We calculated the lattice parameter c and transverse speed of sound of 7 crystals of space group R3c. The calculations used LDA and were run in CP2K.

```
crystal    c (Å)  transverse speed of sound (km/s)
ScAlO3   12.9671                             5.090
AlInO3   13.1901                             4.131
YGaO3    13.1920                             3.420
ScInO3   14.2827                             3.570
YInO3    14.5792                             3.048
AlGaS3   16.3023                             3.570
GaInS3   16.8825                             2.289
```

At the top of the range in transverse speed of sound is ScAlO3, with 5.090 km/s. At the bottom is GaInS3, with 2.289 km/s. The transverse speed of sound and the lattice parameter c tend to move in opposite directions. A higher transverse speed of sound usually comes with a smaller lattice parameter c.

An exception to the trend: AlGaS3 has a higher transverse speed of sound than YGaO3 (3.570 km/s against 3.420 km/s), but a larger lattice parameter c (16.3023 Å against 13.1920 Å). The mean transverse speed of sound is 4.264 km/s for the 3 crystals that contain aluminium, and 3.082 km/s for the others.